### Volume per atom, minimum direct gap, transverse speed of sound and bulk modulus of crystals of three elements

The table lists the volume per atom, minimum direct gap, transverse speed of sound and bulk modulus of 13 crystals of three elements, as calculated with r2SCAN in VASP.

| crystal | structure | volume per atom (Å³) | minimum direct gap (eV) | transverse speed of sound (km/s) | bulk modulus (GPa) |
|---|---|---|---|---|---|
| CsCdI3 | cubic perovskite | 42.812 | 0.57 | 1.50 | 22.2 |
| KPbCl3 | cubic perovskite | 35.999 | 2.46 | 1.66 | 24.6 |
| NbAg3S4 | P-43m | 27.611 | 2.16 | 1.69 | 25.0 |
| KSnSb | P6_3mc | 36.859 | 0.56 | 1.88 | 23.9 |
| GaIn5As6 | P31m | 27.452 | 0.18 | 2.36 | 59.7 |
| In4AsP3 | I-42m | 26.396 | 0.79 | 2.59 | 65.5 |
| Si3Ge4Sn | P-43m | 23.069 | 0.50 | 3.49 | 75.3 |
| Ga4AsP3 | I-42m | 20.811 | 1.83 | 3.52 | 84.4 |
| GaBAs2 | P-4m2 | 17.971 | 0.96 | 3.71 | 99.5 |
| Al3SbP2 | P3m1 | 23.250 | 1.18 | 3.71 | 75.2 |
| NbAlFe2 | Heusler | 12.661 | 0.61 | 4.36 | 229.3 |
| AlGa2N3 | Immm | 9.034 | 2.04 | 5.33 | 256.5 |
| CaSiO3 | cubic perovskite | 9.137 | 5.88 | 6.36 | 243.6 |

Sorted by the volume per atom, the crystals stand in exactly the reverse order of that by the bulk modulus. A bulk modulus of 256.5 GPa is calculated for AlGa2N3, the highest value in the table. The lowest, 22.2 GPa, belongs to CsCdI3.